The table below gives the change in volume per atom and distance to the site's neighbours of 12 point defects in crystals that contain oxygen, all calculated with MACE-MPA-0 in MACE 0.3.16.

| crystal | crystal structure | defect | change in volume (%) | mean distance to neighbours (Å) |
|---|---|---|---|---|
| Sc9Al3O2 | P-3m1 | 16.7% Co | -0.6 | 3.073 |
| KAlSiO4 | P31c | 16.7% Ba | -0.2 | 2.959 |
| AlGaCu2O4 | C2/m | Cd-doped, +2.4% biaxial strain in the (10-10) plane, cell of 32 atoms | 3.8 | 2.201 |
| Ba2ZrSnO6 | P4/mmm | Bi-doped, cell of 40 atoms | 1.2 | 2.171 |
| ZrHfO4 | Pc | Ti-doped, cell of 24 atoms | -2.0 | 2.132 |
| MgZn3O4 | Cm | Mn-doped, cell of 32 atoms | 1.0 | 2.073 |
| TiSi2O6 | C2 | Ag-doped, cell of 36 atoms | -0.9 | 1.989 |
| Si3SnO8 | Pmmm | Al-doped, cell of 36 atoms | 0.5 | 1.905 |
| In2SiGeO7 | Cm | F-doped, cell of 33 atoms | 0.8 | 1.867 |
| MoPbO4 | I4_1/a | W-doped, cell of 24 atoms | 0.1 | 1.826 |
| InCu7O4 | C2/m | 25% N | -3.8 | 1.825 |
| MgZn4CuO6 | P3m1 | 8.33% Al | -0.4 | 1.814 |

The values give no sign of a systematic link between the distance to the site's neighbours and the change in volume per atom. The 3 crystals that contain aluminium have a mean distance to the site's neighbours of 2.744 Å, against 1.956 Å for the others. With a distance to the site's neighbours of 1.825 Å, InCu7O4 with 25% N nearly matches MgZn4CuO6 with 8.33% Al (1.814 Å). Its change in volume per atom of -3.8 %, however, is clearly different from the -0.4 % of MgZn4CuO6 with 8.33% Al.